We run Quantum ESPRESSO 7.5 with PBE on 13 crystals that contain palladium and report their calculated volumes per atom in the table. Unlike the other columns, the mean atomic mass depends only on the formula. PBE usually gives volumes slightly larger than measured, and so densities slightly too low.

| crystal | volume per atom (Å³) | mean atomic mass (u) |
|---|---|---|
| CsRbPdC2 (P3m1) | 28.83 | 69.8 |
| CsPd2F5 (Imma) | 18.36 | 55.1 |
| HgPd (P4/mmm) | 18.05 | 153.5 |
| AuPd (P4/nmm) | 16.62 | 151.7 |
| ZrPd4Si (P-6) | 15.93 | 90.8 |
| PdReAs (P31m) | 15.69 | 122.5 |
| PdRh (WC type) | 14.75 | 104.7 |
| CoPd3 (Cu3Au type) | 14.48 | 94.5 |
| CoPdAs (Pnma) | 13.86 | 80.1 |
| CoPd (R-3m) | 13.43 | 82.7 |
| Cr6PdIr (P-6m2) | 12.61 | 76.3 |
| Co9PdPt2 (P4/mmm) | 12.22 | 85.6 |
| FeCo3Ni3Pd (P4mm) | 11.64 | 64.4 |

In this table, the volume per atom and the mean atomic mass show no clear relation. Of all entries, CsRbPdC2 has the largest volume per atom, at 28.83 Å³, and FeCo3Ni3Pd has the smallest, at 11.64 Å³.